## The effective electron mass and minimum direct gap of crystals that contain silicon

For each of 12 crystals that contain silicon, the table gives the effective electron mass and minimum direct gap, computed with PBEsol using the CP2K code.

```
crystal       structure  electron mass (mₑ)  minimum direct gap (eV)
TaCoSi     half-Heusler                1.54                     1.66
SnSiO4         P2_12_12                0.26                     2.31
Hf2SiGeO8          P2/m                0.42                     1.68
Si5SnC6            P3m1                0.41                     2.44
HfSi3O8            C222                0.45                     4.78
HfSi5C6            P3m1                0.91                     1.16
SnSiO4              I-4                0.59                     3.55
Si2PbC3            Imm2                0.26                     0.59
HfIn2SiO7            Cm                0.41                     2.65
ZrSiO4         P2_12_12                0.94                     3.17
Si3Ge3N8             R3                0.36                     3.15
Si3Sn2C5            R3m                0.29                     2.12
```

ZrSiO4 (3.17 eV) and Si3Ge3N8 (3.15 eV) are a near match in minimum direct gap. In effective electron mass, however, they stand well apart, at 0.94 mₑ and 0.36 mₑ. Knowing the minimum direct gap of a crystal in this table tells one little about its effective electron mass.